## Crystals of space group Cmc2_1: calculated maximum zone-centre phonon frequency without LO shift, lattice thermal conductivity at 300 K and formation energy

The table lists the maximum zone-centre phonon frequency without LO shift, lattice thermal conductivity at 300 K and formation energy of 6 crystals of space group Cmc2_1, calculated with r2SCAN in the unnamed plane-wave code.

\begin{tabular}{lrrr}
\hline
crystal & max. phonon at Γ, no LO shift (cm⁻¹) & lattice thermal conductivity at 300 K (W/(m K)) & formation energy (eV/atom) \\
\hline
Mg2PN3 & 1003 & 27 & -1.125 \\
TaZn2N3 & 845 & 23 & -0.686 \\
Mg2AsN3 & 838 & 42 & -0.657 \\
Mg2SbN3 & 741 & 40 & -0.530 \\
Ag2SnTe3 & 193 & 1 & -0.155 \\
Ag2GeTe3 & 232 & 1 & -0.087 \\
\hline
\end{tabular}

The highest formation energy in the table is found for Ag2GeTe3 (−0.087 eV/atom), the lowest for Mg2PN3 (−1.125 eV/atom). Crystals with a higher maximum zone-centre phonon frequency without LO shift tend to have a lower formation energy, though not without exceptions.

An exception is seen for Ag2GeTe3 and Ag2SnTe3: Ag2GeTe3 has the higher maximum zone-centre phonon frequency without LO shift of the two (232 cm⁻¹ against 193 cm⁻¹), yet its formation energy is higher (−0.087 eV/atom against −0.155 eV/atom). Each step down the group raises the formation energy, as the series Mg2PN3 −1.125 eV/atom, Mg2AsN3 −0.657 eV/atom, Mg2SbN3 −0.530 eV/atom shows.